Table of longitudinal speed of sound, bulk modulus and lattice parameter a for crystals of space group R3 that contain oxygen

The table below lists the longitudinal speed of sound, bulk modulus and lattice parameter a of 10 crystals of space group R3 that contain oxygen, calculated with PBEsol in GPAW.

| crystal | longitudinal speed of sound (km/s) | bulk modulus (GPa) | a (Å) |
|---|---|---|---|
| TiCd2SnO6 | 5.742 | 153.83 | 5.3683 |
| Lu2YScO6 | 5.803 | 133.08 | 5.6127 |
| Zn2SiSnO6 | 6.209 | 169.34 | 5.0725 |
| ZnCdSn2O6 | 6.209 | 176.72 | 5.3991 |
| MgHfZnSnO6 | 6.388 | 176.27 | 5.2543 |
| Mg2HfSnO6 | 6.706 | 168.64 | 5.2862 |
| ScAlIn2O6 | 7.119 | 183.06 | 5.2907 |
| MgZnGe2O6 | 7.266 | 182.78 | 4.9764 |
| Mg2SiGeO6 | 8.801 | 189.25 | 4.8718 |
| ScAl3O6 | 9.797 | 220.18 | 4.9304 |

In most cases, the crystal with the higher longitudinal speed of sound also has the higher bulk modulus. Against the tendency, the bulk modulus of Mg2HfSnO6 is lower than that of ZnCdSn2O6 (168.64 GPa against 176.72 GPa), even though Mg2HfSnO6 has the higher longitudinal speed of sound (6.706 km/s against 6.209 km/s).

If we take only the 5 crystals that contain tin, the mean longitudinal speed of sound is 6.251 km/s, compared with 7.757 km/s for the remaining ones. ScAl3O6 has the highest longitudinal speed of sound in the table, 9.797 km/s, and TiCd2SnO6 the lowest, 5.742 km/s.